# Crystals with the rock-salt structure that contain phosphorus compared by entropy at 298 K, heat capacity at 300 K, volume per atom and density of states near the Fermi level

Here we compare 6 crystals with the rock-salt structure that contain phosphorus by their entropy at 298 K, heat capacity at 300 K, volume per atom and density of states near the Fermi level. The values are not measured but calculated, with PBEsol in VASP.

| crystal | entropy at 298 K (J/(K·mol of atoms)) | isobaric heat capacity at 300 K (J/(K·mol of atoms)) | volume per atom (Å³) | DOS within 0.2 eV of the Fermi level (states/eV per atom) |
|---|---|---|---|---|
| GaP | 35 | 25 | 16.499 | 0.53 |
| InP | 37 | 25 | 20.331 | 0.52 |
| ZrP | 27 | 23 | 17.942 | 0.44 |
| ScP | 23 | 22 | 18.128 | 0.13 |
| LaP | 33 | 24 | 26.675 | 0.13 |
| YP | 28 | 23 | 21.989 | 0.11 |

Crystals with a higher heat capacity at 300 K mostly have a higher entropy at 298 K as well.